Table of change in volume per atom and distance to the site's neighbours for point defects in crystals that contain gallium

Here we look at 15 point defects in crystals that contain gallium. The table shows their change in volume per atom and distance to the site's neighbours. We calculated these values with PBEsol, using the unnamed plane-wave code.

| crystal | crystal structure | defect | change in volume (%) | mean distance to neighbours (Å) |
|---|---|---|---|---|
| GaIn2P3 | P3m1 | 16.7% Si | 1.3 | 2.51 |
| Ba7Ga4As9 | Pmmn | Sr-doped, cell of 40 atoms | −0.7 | 3.22 |
| Ti2GaC | P6_3/mmc | 25% Si | 4.7 | 2.67 |
| GaAlP2 | P3m1 | 5.56% Se | 1.0 | 2.52 |
| Ga4In2As3P3 | P1 | Zn-doped, cell of 36 atoms | −1.5 | 2.41 |
| VGaSe4 | I-4 | 12.5% Cd | 0.2 | 2.62 |
| GaAlN2 | P3m1 | Se-doped, cell of 48 atoms | 3.8 | 2.31 |
| AlGa2P3 | P3m1 | Cd-doped, cell of 36 atoms | 1.0 | 2.49 |
| Ba2MgGa7 | P-4m2 | 25% La | −2.4 | 3.44 |
| BaGa2 | P4/nmm | Zn-doped, cell of 24 atoms | −0.4 | 2.66 |
| GaSb | zinc blende | B-doped, cell of 32 atoms | −2.9 | 2.33 |
| GaInSb2 | P3m1 | Zn-doped, cell of 36 atoms | −1.6 | 2.61 |
| Ga2In2As3N | Pm | 12.5% Sn | 1.7 | 2.62 |
| GaIn4Sb5 | R3m | Pb-doped, cell of 30 atoms | 1.4 | 2.95 |
| Ga2AsP | P-4m2 | 25% Ge | 1.7 | 2.45 |

The distance to the site's neighbours is largest for Ba2MgGa7 with 25% La. Its value is 3.44 Å. The distance to the site's neighbours is smallest for Se-doped GaAlN2. Its value is 2.31 Å. Sorting the crystals by change in volume per atom does not sort them by distance to the site's neighbours. No clear link between the two appears here. Some crystals contain barium. There are 3 of them. On average, their distance to the site's neighbours is 3.11 Å. For the others, the average is 2.54 Å.